## Crystals that contain cobalt: minimum direct gaps

We run VASP with r2SCAN on 9 crystals that contain cobalt and report their calculated minimum direct gaps in the table. We derive the mean atomic mass from the formula, not from the calculations.

| crystal | structure | minimum direct gap (eV) | mean atomic mass (u) |
|---|---|---|---|
| TiAlFeCo | F-43m | 0.410 | 47.41 |
| LaCoO3 | R-3c | 0.573 | 49.17 |
| CoAgO2 | R-3m | 0.710 | 49.70 |
| CoRh2O4 | spinel | 1.013 | 46.96 |
| CaCo2Se4 | spinel | 1.066 | 67.69 |
| VCoSi | half-Heusler | 1.352 | 45.99 |
| MgCo2O4 | Pmmn | 1.419 | 29.45 |
| CoHO2 | Pnnm | 1.554 | 22.98 |
| CaCo2O4 | spinel | 1.819 | 31.71 |

Crystals with a higher mean atomic mass mostly have a smaller minimum direct gap. One exception involves CaCo2Se4 and TiAlFeCo. The mean atomic mass of CaCo2Se4 is higher (67.69 u against 47.41 u), but its minimum direct gap is larger (1.066 eV against 0.410 eV).